### Formation energy, mean nearest-neighbour distance and density of crystals of space group R3m that contain antimony: calculated values

This table collects formation energy, mean nearest-neighbour distance and density for 7 crystals of space group R3m that contain antimony, all obtained from revTPSS calculations in VASP 6.6.1.

```json
[
  {"crystal": "FeSbO3", "formation energy (eV/atom)": -1.253, "mean nearest-neighbour distance (Å)": 1.9522, "density (g/cm³)": 5.79},
  {"crystal": "Al4SbAs2P", "formation energy (eV/atom)": -0.351, "mean nearest-neighbour distance (Å)": 2.4563, "density (g/cm³)": 3.57},
  {"crystal": "Al2SbAs", "formation energy (eV/atom)": -0.231, "mean nearest-neighbour distance (Å)": 2.5210, "density (g/cm³)": 3.98},
  {"crystal": "VGe2Sb", "formation energy (eV/atom)": 0.136, "mean nearest-neighbour distance (Å)": 2.5746, "density (g/cm³)": 6.88},
  {"crystal": "TaGe2Sb", "formation energy (eV/atom)": 0.150, "mean nearest-neighbour distance (Å)": 2.6372, "density (g/cm³)": 9.22},
  {"crystal": "In5Sb4P", "formation energy (eV/atom)": -0.028, "mean nearest-neighbour distance (Å)": 2.7501, "density (g/cm³)": 5.46},
  {"crystal": "In5Sb4As", "formation energy (eV/atom)": -0.050, "mean nearest-neighbour distance (Å)": 2.7769, "density (g/cm³)": 5.58}
]
```

The mean nearest-neighbour distance ranges from 1.9522 Å for FeSbO3 to 2.7769 Å for In5Sb4As. Most crystals with a higher formation energy also show a larger mean nearest-neighbour distance. Compare VGe2Sb and In5Sb4As. The formation energy is 0.136 eV/atom for VGe2Sb and −0.050 eV/atom for In5Sb4As, and the mean nearest-neighbour distance is 2.5746 Å for VGe2Sb and 2.7769 Å for In5Sb4As. The crystal with the higher formation energy thus has the smaller mean nearest-neighbour distance, against the tendency.